Calculated work function and mean nearest-neighbour distance are tabulated for 19 films that contain gold. Calculations were done with PBE in VASP 6.6.1.

| crystal | crystal structure | film | work function (eV) | mean nearest-neighbour distance (Å) |
|---|---|---|---|---|
| LiAg2Au3(11-20) | – | 9 Å, Li at the surface | 3.8 | 2.822 |
| Ni2AuSn(110) | Heusler | 6.6 Å | 4.8 | 2.636 |
| AlInAu2Sn2(110) | – | 9 Å, Al at the surface | 4.2 | 2.770 |
| Au2Pd3Pt5(101) | – | 11 Å, Au at the surface | 5.5 | 2.756 |
| In2Ni2AuSb2(001) | – | 10 Å, Au at the surface | 4.5 | 2.639 |
| CuAu(110) | P4/mmm | 6.1 Å | 5.0 | 2.706 |
| In3Ag2Au(101) | – | 9 Å, Au at the surface | 3.9 | 2.849 |
| Y2Au2GeSn(10-10) | – | 8 Å, Ge at the surface | 4.4 | 2.788 |
| Au2GeSn3(010) | – | 8 Å, Au at the surface | 4.2 | 2.745 |
| NiCuAu(010) | – | 7 Å, Au at the surface | 5.1 | 2.483 |
| Na2Au3(100) | – | 7 Å, Au at the surface | 4.0 | 2.831 |
| InNiAuSn(11-20) | P3m1 | 8.4 Å | 4.3 | 2.599 |
| Cu6AuSn(0001) | – | 9 Å, Au at the surface | 4.8 | 2.624 |
| Au3Pt2(111) | – | 12 Å, Pt at the surface | 5.7 | 2.860 |
| GaAu(100) | Pnma | 15.5 Å | 4.3 | 2.639 |
| InAu(110) | P4/mmm | 8.0 Å | 4.4 | 2.979 |
| AuPd(11-20) | – | 7 Å, Pd at the surface | 4.9 | 2.774 |
| Ti2Cu5Au3(110) | – | 10 Å, Ti at the surface | 4.0 | 2.665 |
| Au2Ru3(111) | – | 11 Å, Au at the surface | 5.2 | 2.643 |

The largest work function is found for Au3Pt2(111) (5.7 eV), the smallest for LiAg2Au3(11-20) (3.8 eV). The mean nearest-neighbour distance and the work function vary independently of each other in this set, as far as can be seen.